Here are 7 crystals of space group P2_1/m that contain nitrogen, with their lattice parameter c and Debye temperature as calculated with MACE-MPA-0 using MACE 0.3.16.

| crystal | c (Å) | elastic Debye temperature (K) |
|---|---|---|
| Nb2Cr2CN | 7.154 | 631 |
| Ti3CN2 | 7.392 | 945 |
| ZrHfNbN3 | 7.817 | 504 |
| Si2SnN4 | 8.157 | 538 |
| Ge2SnN4 | 8.458 | 425 |
| Hf2GeN4 | 8.535 | 319 |
| GeSn2N4 | 8.618 | 336 |

GeSn2N4 tops the list for lattice parameter c with 8.618 Å, while Nb2Cr2CN comes last with 7.154 Å. Where the lattice parameter c is larger, the Debye temperature is mostly lower. Not every pair fits. With a lattice parameter c of 7.392 Å, Ti3CN2 is ahead of Nb2Cr2CN at 7.154 Å, but its Debye temperature of 945 K is higher than the 631 K of Nb2Cr2CN. For lattice parameter c, the 3 crystals that contain germanium average 8.537 Å, against 7.630 Å for the others.